### Calculated mean nearest-neighbour distance, elastic constant C13 and longitudinal speed of sound for crystals that contain magnesium

We use the unnamed code to calculate, with PBEsol, the mean nearest-neighbour distance, elastic constant C13 and longitudinal speed of sound of 7 crystals that contain magnesium. The table collects the results.

<table>
<tr><th>crystal</th><th>structure</th><th>mean nearest-neighbour distance (Å)</th><th>C13 (GPa)</th><th>longitudinal speed of sound (km/s)</th></tr>
<tr><td>MgZrAl2O6</td><td>P4/mmm</td><td>1.951</td><td>117</td><td>9.0</td></tr>
<tr><td>Mg2AlCuSe4</td><td>I-42m</td><td>2.447</td><td>50</td><td>4.6</td></tr>
<tr><td>YMgAg</td><td>P-62m</td><td>2.896</td><td>43</td><td>3.8</td></tr>
<tr><td>BaMgAgGe2</td><td>I-4m2</td><td>2.796</td><td>38</td><td>4.3</td></tr>
<tr><td>MgSn2As2</td><td>R-3m</td><td>2.769</td><td>36</td><td>4.0</td></tr>
<tr><td>MgCdTe2</td><td>I-42d</td><td>2.792</td><td>33</td><td>3.4</td></tr>
<tr><td>MgGa2Te4</td><td>I-4</td><td>2.655</td><td>25</td><td>3.1</td></tr>
</table>

Where the longitudinal speed of sound is higher, the elastic constant C13 tends to be higher too. The tendency fails for BaMgAgGe2 against YMgAg: the longitudinal speed of sound of BaMgAgGe2 is higher (4.3 km/s versus 3.8 km/s), and still its elastic constant C13 is lower (38 GPa versus 43 GPa).